For 6 crystals of space group C2/m that contain carbon, the table gives the lattice parameter a, lattice parameter b and formation energy as calculated with BLYP in SIESTA. The mean atomic mass is not a result of the calculations but follows directly from the formula.

| crystal | mean atomic mass (u) | a (Å) | b (Å) | formation energy (eV/atom) |
|---|---|---|---|---|
| Y2C3N6 | 27 | 14.615 | 3.869 | -1.00 |
| Sc2C3N6 | 19 | 13.935 | 3.587 | -0.85 |
| ZrHfW2C4 | 86 | 10.738 | 3.228 | -0.57 |
| ZrNbW2C4 | 75 | 10.598 | 3.198 | -0.42 |
| ZrTiW2C4 | 69 | 10.577 | 3.160 | -0.55 |
| ZrAlW2C4 | 67 | 10.789 | 3.139 | -0.26 |

- With 14.615 Å, Y2C3N6 has the largest lattice parameter a of all, while the lattice parameter a of ZrTiW2C4, 10.577 Å, is the smallest in the table.
- As a tendency, the lattice parameter a is smaller in those crystals whose mean atomic mass is higher.
- Compare ZrHfW2C4 and ZrTiW2C4: the first has the higher mean atomic mass, 86 u against 69 u, but its lattice parameter a is larger, 10.738 Å against 10.577 Å.